### Computed maximum shift of a host atom and outward shift of the neighbours of point defects in crystals that contain tungsten

We ran GFN1-xTB calculations in tblite on 11 point defects in crystals that contain tungsten, and the table shows the resulting maximum shift of a host atom and outward shift of the neighbours.

```
crystal     crystal structure                                            defect  max. shift of a host atom (Å)  mean outward shift of neighbours (Å)
W3MoSe7S                 P3m1        Se vacancy (site 5 of 7), cell of 35 atoms                          0.213                                 -0.17
W3MoSe6S2                P3m1        Se vacancy (site 3 of 6), cell of 35 atoms                          0.179                                 -0.14
WMo3Se8                  Pmm2        Se vacancy (site 4 of 4), cell of 23 atoms                          0.203                                 -0.12
W2Mo2Se5S3                 Pm        Se vacancy (site 2 of 5), cell of 23 atoms                          0.174                                 -0.11
NbW3S8                  P-6m2         S vacancy (site 2 of 4), cell of 35 atoms                          0.112                                 -0.09
WMoS4                   P-3m1         S vacancy (site 3 of 4), cell of 47 atoms                          0.139                                 -0.09
W2MoSe2S4                  Cm         S vacancy (site 1 of 4), cell of 26 atoms                          0.136                                 -0.08
W2Se3S                   P3m1        Se vacancy (site 2 of 3), cell of 23 atoms                          0.101                                 -0.08
TaWMo2Se8                Pmm2  W-on-Mo antisite (site 2 of 2), cell of 24 atoms                          0.041                                 -0.03
WMo3Se5S3                P3m1  S-on-Se antisite (site 5 of 5), cell of 36 atoms                          0.035                                 -0.03
WSeS                    P-6m2  S-on-Se antisite (site 1 of 2), cell of 36 atoms                          0.034                                 -0.03
```

The maximum shift of a host atom ranges from 0.034 Å for the S-on-Se antisite in WSeS up to 0.213 Å for the Se vacancy in W3MoSe7S. On the whole, the outward shift of the neighbours runs against the maximum shift of a host atom: where the maximum shift of a host atom is larger, the outward shift of the neighbours tends to be smaller.

The tendency does not hold for the Se vacancy in WMo3Se8 and the Se vacancy in W3MoSe6S2. Although the maximum shift of a host atom of the Se vacancy in WMo3Se8 is larger (0.203 Å against 0.179 Å), its outward shift of the neighbours is larger than that of the Se vacancy in W3MoSe6S2 (-0.12 Å against -0.14 Å). Splitting the table helps here: the 8 crystals that contain molybdenum reach a mean maximum shift of a host atom of 0.140 Å, and the remaining ones 0.082 Å.